**Computed heat capacity at 300 K, longitudinal speed of sound and volume per atom across crystals of three elements**

All 19 crystals of three elements in the table were run with PET-OMAD-S in UPET, and the columns give heat capacity at 300 K, longitudinal speed of sound and volume per atom.

```
crystal          structure  isobaric heat capacity at 300 K (J/(K·mol of atoms))  longitudinal speed of sound (km/s)  volume per atom (Å³)
TaNb2N3                R32                                                    19                               7.261                10.660
ZrCo2Si2            I4/mmm                                                    21                               6.955                13.142
KMgF3     cubic perovskite                                                    22                               6.512                12.719
RuAsS               P2_1/c                                                    22                               6.344                15.940
TiNiGe        half-Heusler                                                    23                               6.173                14.585
ScRh3B               Pm-3m                                                    22                               6.021                13.463
CaRh2Si2            I4/mmm                                                    22                               5.986                16.305
Ga2AsN               P-4m2                                                    22                               5.679                16.416
Sc2AlNi3             P-3m1                                                    24                               5.635                14.031
CdGeN2                 R3m                                                    19                               5.417                13.414
Ni2SiGe3             Pn-3m                                                    24                               4.914                14.622
La4SeS3              Pm-3m                                                    25                               4.826                25.145
SrCa3Se4             Pm-3m                                                    25                               4.717                26.476
ZnCd2S3               Imm2                                                    23                               4.459                22.747
Na4ICl3              Pm-3m                                                    26                               3.802                25.292
La3YSe4              Pm-3m                                                    25                               3.705                26.265
CdHg2S3              I-4m2                                                    23                               3.436                25.117
ZnCdTe2                R3m                                                    24                               3.385                31.074
BaHI                P4/nmm                                                    21                               2.977                27.578
```

Of all entries, TaNb2N3 shows the highest longitudinal speed of sound, 7.261 km/s, and BaHI the lowest, 2.977 km/s. Mostly, the crystals with a larger volume per atom show a lower longitudinal speed of sound. Against the tendency, RuAsS and CdGeN2 stand the other way round in longitudinal speed of sound: RuAsS has the larger volume per atom (15.940 Å³ vs. 13.414 Å³), but a longitudinal speed of sound of 6.344 km/s, which is higher than 5.417 km/s.